### Crystals that contain palladium: formation energy, density and volume per atom

Calculations with PBEsol in VASP give the formation energy, density and volume per atom for the 17 crystals that contain palladium in the table below. The mean atomic mass is fixed by the composition, so it is given here without any calculation.

| crystal | formation energy (eV/atom) | density (g/cm³) | mean atomic mass (u) | volume per atom (Å³) |
|---|---|---|---|---|
| Ba2Ca2CdPd3O8 (P4/mmm) | -1.677 | 6.0 | 57 | 15.739 |
| Zn3AlPd2Pt2 (Fmm2) | -0.680 | 12.3 | 103 | 13.914 |
| CoNi5PdIrSi8 (Pm) | -0.616 | 7.3 | 55 | 12.440 |
| PdPtIr2Si2Ge2 (Pm) | -0.599 | 12.3 | 111 | 15.018 |
| NiPdSi2 (Pmc2_1) | -0.597 | 7.0 | 55 | 13.172 |
| Pd2PtIrSi2Ge2 (Pm) | -0.587 | 11.0 | 100 | 15.163 |
| PdPt5Sn8 (P2/m) | -0.537 | 11.5 | 145 | 20.968 |
| GaPd4Ge (P-6m2) | -0.533 | 10.9 | 95 | 14.479 |
| Co2Ni2PdSi10 (Imm2) | -0.492 | 5.2 | 42 | 13.261 |
| CoPdPt2Si2Ge2 (I4mm) | -0.457 | 11.1 | 95 | 14.132 |
| PdSn (CsCl type) | -0.402 | 10.3 | 113 | 18.182 |
| Ta3CoPd2Ge3 (Amm2) | -0.399 | 12.8 | 115 | 14.914 |
| Pd3Sb4 (C2/m) | -0.369 | 9.1 | 115 | 21.009 |
| Pd3Bi2O2 (R-3m) | -0.267 | 9.8 | 110 | 18.706 |
| NiCuPdSn (Pmm2) | -0.239 | 10.3 | 87 | 14.039 |
| PdPtPb8 (C222) | -0.122 | 12.1 | 196 | 26.936 |
| Fe8Co4Ni3Pd (Pmm2) | 0.022 | 9.0 | 60 | 11.077 |

Crystals with a higher mean atomic mass mostly have a larger volume per atom as well. Zn3AlPd2Pt2 and Ba2Ca2CdPd3O8 go against this. Although Zn3AlPd2Pt2 has the higher mean atomic mass of the two (103 u and 57 u), its volume per atom of 13.914 Å³ is smaller than the 15.739 Å³ of Ba2Ca2CdPd3O8. A further exception is found for Ta3CoPd2Ge3 and Pd3Bi2O2. The mean atomic mass of Ta3CoPd2Ge3 is higher (115 u against 110 u), but its volume per atom of 14.914 Å³ is smaller than the 18.706 Å³ of Pd3Bi2O2. The volume per atom is largest for PdPtPb8, at 26.936 Å³, and smallest for Fe8Co4Ni3Pd, at 11.077 Å³.